# Density of states near the Fermi level, work function and mean nearest-neighbour distance for a set of films that contain lithium

Using PBEsol in GPAW, I worked out the density of states near the Fermi level, work function and mean nearest-neighbour distance for 6 films that contain lithium, and these calculated values make up the table below.

| crystal | crystal structure | film | DOS within 0.2 eV of the Fermi level (states/eV per atom) | work function (eV) | mean nearest-neighbour distance (Å) |
|---|---|---|---|---|---|
| LiBi(110) | P4/mmm | 21.3 Å | 0.285 | 3.807 | 3.0805 |
| Li2Au5(100) | C2/m | 4.7 Å | 0.225 | 4.927 | 2.7598 |
| Li3GaIn(11-20) | R3m | 4.5 Å | 0.343 | 3.491 | 2.7129 |
| LiSn2As2(11-20) | R-3m | 6.0 Å | 0.248 | 4.191 | 2.6511 |
| LiIr(11-20) | WC type | 7.9 Å | 0.794 | 3.579 | 2.5570 |
| LiBeCuIr(110) | F-43m | 5.9 Å | 0.423 | 3.903 | 2.3347 |

The mean nearest-neighbour distance is largest for LiBi(110), at 3.0805 Å, and smallest for LiBeCuIr(110), at 2.3347 Å. In most cases a higher density of states near the Fermi level goes with a smaller mean nearest-neighbour distance. LiBi(110) goes against this. Its density of states near the Fermi level is higher than that of Li2Au5(100) (0.285 states/eV per atom against 0.225 states/eV per atom), yet its mean nearest-neighbour distance is larger (3.0805 Å against 2.7598 Å).